## Calculated densities of states near the Fermi level of crystals of three elements

We calculate densities of states near the Fermi level for 8 crystals of three elements with r2SCAN, using VASP, and list them below. The crystal structures come from an earlier relaxation with PBEsol. The formula alone fixes the mean atomic mass, so no calculation enters that column.

```
crystal   structure  mean atomic mass (u)  DOS within 0.2 eV of the Fermi level (states/eV per atom)
ZrCo2Si2     I4/mmm                    53                                                       0.43
TiWSi2         R-3m                    72                                                       0.46
V2Co3Si4      P-3m1                    43                                                       0.29
Ge5Pb4C         R3m                   120                                                       0.23
LuPtSn2      P4/mmm                   152                                                       0.43
PtGeO2         R-3m                    75                                                       0.37
TaNb2N3       P-3m1                    68                                                       0.40
ScAl2As3      P-6m2                    54                                                       0.17
```

The highest density of states near the Fermi level belongs to TiWSi2 (0.46 states/eV per atom), the lowest to ScAl2As3 (0.17 states/eV per atom). Sorted by density of states near the Fermi level, the crystals show no clear pattern in mean atomic mass.